In this section we compare 10 films that contain fluorine. With PBEsol in VASP, we calculate their band gap and surface energy, which the table lists.

```
crystal,crystal structure,film,band gap (eV),surface energy (J/m²)
BaAgF6(11-20),R-3m,7.5 Å,0.000,0.15
Rb2NiF6(110),Fm-3m,5.9 Å,1.760,0.18
Cs4PF(100),Pmn2_1,8.5 Å,0.000,0.19
Cd3Br4F2(100),I4/mmm,4.0 Å,1.669,0.21
LuF3(10-10),P-3m1,6.7 Å,6.579,0.33
YF3(10-10),P-3m1,13.6 Å,7.201,0.36
ZnCdF4(010),Cmmm,14.0 Å,2.625,0.42
BaZnF4(110),Cmc2_1,4.0 Å,4.901,0.44
Ag2F(11-20),CdI2 type,5.9 Å,0.000,0.81
CrF2(001),P2_1/c,11.8 Å,0.000,0.88
```

The highest surface energy we find is that of CrF2(001), 0.88 J/m², and the lowest surface energy is that of BaAgF6(11-20), 0.15 J/m². In this table, the surface energy and the band gap show no clear relation.